**Table of calculated formation energy, volume per atom and density: crystals of space group C2/m**

Listed below are the formation energy, volume per atom and density of 10 crystals of space group C2/m, as calculated with PBEsol in GPAW.

```
crystal     formation energy (eV/atom)  volume per atom (Å³)  density (g/cm³)
Ti5C2N3                         −1.542                  9.56             5.30
NbP2                            −0.808                 15.62             5.49
Sn2SeS                          −0.446                 24.87             5.82
MnPb4Te3S2                      −0.298                 28.13             7.85
SnPb5Te6                        −0.347                 32.86             8.09
NbW3Si8                         −0.478                 13.65             8.81
NbW2Si4Ge2                      −0.371                 14.22             9.32
Hf2TiMoC4                       −0.730                 11.09            10.28
Ta2Mo3                          −0.102                 16.16            13.35
Au3Pd2                          −0.067                 16.17            16.51
```

Values of the density range from 5.30 g/cm³ for Ti5C2N3 to 16.51 g/cm³ for Au3Pd2. In most cases, the formation energy is higher where the density is higher. One deviation is seen for Hf2TiMoC4 compared with MnPb4Te3S2: the density is higher for Hf2TiMoC4 (10.28 g/cm³) than for MnPb4Te3S2 (7.85 g/cm³), whereas the formation energy of Hf2TiMoC4 (−0.730 eV/atom) is lower than that of MnPb4Te3S2 (−0.298 eV/atom).